### Films that contain copper: band gap, electron affinity and ionisation energy

The table below lists the band gap, electron affinity and ionisation energy of 16 films that contain copper. I calculated all values with PBE in CP2K 2026.2. I used crystal structures that had already been relaxed with PBEsol.

| crystal | crystal structure | film | band gap (eV) | electron affinity (eV) | ionisation energy (eV) |
|---|---|---|---|---|---|
| LiCuS2(100) | Pnnm | 5.8 Å | 1.0 | 5.5 | 6.480 |
| CuBS2(110) | I-42d | 5.3 Å | 1.1 | 4.5 | 5.605 |
| InCuSe2(110) | I-42d | 4.1 Å | 1.3 | 3.9 | 5.273 |
| Cu2O(111) | Pn-3m | 4.9 Å | 0.8 | 4.5 | 5.217 |
| CuAgSnSe3(010) | Cm | 4.1 Å | 0.6 | 4.5 | 5.084 |
| AlIn2Cu3O6(100) | C2/m | 15.2 Å | 0.4 | 4.6 | 4.960 |
| GaCuTeSe(010) | Cc | 8.2 Å | 1.0 | 3.9 | 4.940 |
| CuAgS(010) | Cmcm | 13.5 Å | 0.3 | 4.5 | 4.833 |
| YIn2Cu3O6(010) | C2/m | 10.1 Å | 0.8 | 3.8 | 4.610 |
| AlInCu2O4(010) | C2/m | 4.6 Å | 0.4 | 4.3 | 4.608 |
| AlGaCu2O4(11-20) | P-3m1 | 4.4 Å | 0.8 | 3.8 | 4.543 |
| ScIn2Cu3O6(010) | C2/m | 4.9 Å | 0.7 | 3.8 | 4.519 |
| SrCuSb(11-20) | P6_3/mmc | 4.5 Å | 1.1 | 2.7 | 3.832 |
| CaCuP(11-20) | P6_3/mmc | 8.0 Å | 0.8 | 2.9 | 3.674 |
| Sr2CuO3(010) | Immm | 7.8 Å | 0.8 | 2.8 | 3.606 |
| Li3Mg4CuN4(101) | – | 12 Å, Cu at the surface | 1.3 | 2.2 | 3.493 |

Crystals with a higher ionisation energy mostly turn out to have a larger electron affinity as well. The rule does not hold for InCuSe2(110) compared with CuAgS(010). Its ionisation energy is higher (5.273 eV versus 4.833 eV), but its electron affinity is smaller (3.9 eV versus 4.5 eV). If I sort the table by ionisation energy, LiCuS2(100) comes out on top at 6.480 eV and Li3Mg4CuN4(101) at the bottom at 3.493 eV.